Table of mean nearest-neighbour distance and surface energy for films with (100) faces

The table lists 7 films with (100) faces. For each, it gives the mean nearest-neighbour distance and surface energy. The values were calculated with PET-MAD-S 1.6+D3(BJ) in UPET 0.3.1.

| crystal | crystal structure | film | mean nearest-neighbour distance (Å) | surface energy (J/m²) |
|---|---|---|---|---|
| Al3Ga2As5(100) | I-4m2 | 6.1 Å | 2.43 | 0.965 |
| Al4GaAs5(100) | I-4 | 4.5 Å | 2.56 | 1.565 |
| YScN2(100) | P4/nmm | 10.1 Å | 2.19 | 2.687 |
| CaLi2SiO4(100) | I-42m | 12.6 Å | 1.79 | 1.401 |
| MgZnF4(100) | Cmmm | 13.4 Å | 1.96 | 0.748 |
| Cd3Hg2SeS4(100) | I-4m2 | 8.3 Å | 2.49 | 0.459 |
| ZnGeN2(100) | Pna2_1 | 13.6 Å | 1.85 | 2.078 |

Mean nearest-neighbour distance and surface energy showed no clear relation in this table.